Table of band gaps for crystals of space group Pm that contain sulfur

What follows is a table of band gaps for 12 crystals of space group Pm that contain sulfur, computed with PBEsol in CP2K. The structures were not relaxed with the same method. That step had been done with r2SCAN beforehand. The mean atomic mass is fixed by the formula, so it is not something the calculations produced.

```json
[
  {"crystal": "ZnHg3SeS3", "mean atomic mass (u)": 105, "band gap (eV)": 0.00},
  {"crystal": "Cd4Te2SeS", "mean atomic mass (u)": 102, "band gap (eV)": 0.00},
  {"crystal": "LiAuH2S2", "mean atomic mass (u)": 45, "band gap (eV)": 0.66},
  {"crystal": "Zr4S5O3", "mean atomic mass (u)": 48, "band gap (eV)": 0.72},
  {"crystal": "ZnPb3SeS3", "mean atomic mass (u)": 108, "band gap (eV)": 0.81},
  {"crystal": "ZnCd3SeS3", "mean atomic mass (u)": 72, "band gap (eV)": 0.97},
  {"crystal": "NaAuH2S2", "mean atomic mass (u)": 48, "band gap (eV)": 1.05},
  {"crystal": "RbAuH2S2", "mean atomic mass (u)": 58, "band gap (eV)": 1.13},
  {"crystal": "KAuH2S2", "mean atomic mass (u)": 50, "band gap (eV)": 1.13},
  {"crystal": "NaCuH2S2", "mean atomic mass (u)": 25, "band gap (eV)": 1.43},
  {"crystal": "NaAgH2S2", "mean atomic mass (u)": 33, "band gap (eV)": 1.51},
  {"crystal": "NaLiH2S2", "mean atomic mass (u)": 16, "band gap (eV)": 3.17}
]
```

The mean atomic mass and the band gap mostly move in opposite directions here, with a higher mean atomic mass usually meaning a smaller band gap. An example that does not fit is RbAuH2S2, whose mean atomic mass of 58 u is higher than the 45 u of LiAuH2S2, while its band gap, at 1.13 eV, is larger than the 0.66 eV of LiAuH2S2. Look at NaCuH2S2 1.43 eV, NaAgH2S2 1.51 eV, NaAuH2S2 1.05 eV, where just one element goes down the periodic table within its group. The band gap does not move in one direction along the series. Averaged over the 4 crystals that contain sodium, the band gap is 1.79 eV. For the remaining crystals the mean is 0.68 eV. With PBEsol, calculated band gaps are usually smaller than measured ones.